### Density of states near the Fermi level and maximum shift of a host atom of nitrogen interstitials in crystals that contain copper: calculated values

For 8 nitrogen interstitials in crystals that contain copper I computed the density of states near the Fermi level and maximum shift of a host atom with PBEsol in VASP 6.6.1. The table gives the results.

```
crystal,crystal structure,defect,DOS within 0.4 eV of the Fermi level (states/eV per atom),max. shift of a host atom (Å)
MgCu4Sn,F-43m,"N interstitial, cell of 25 atoms",0.2,0.40
Cu,fcc,"N interstitial, cell of 28 atoms",0.3,0.11
Al2Cu,antifluorite,"N interstitial, cell of 25 atoms",0.3,0.34
SrCu2As2,I4/mmm,"N interstitial, cell of 26 atoms",0.3,0.32
KCu4Se3,P4/mmm,"N interstitial, cell of 33 atoms",0.4,0.86
ZrCu5,F-43m,"N interstitial, cell of 25 atoms",0.4,0.40
CuO,P4_2/mmc,"N interstitial, cell of 33 atoms",0.5,1.02
Ti2AlCu,P4/mmm,"N interstitial, cell of 33 atoms",0.9,0.10
```

Knowing the maximum shift of a host atom of a crystal here says little about its density of states near the Fermi level.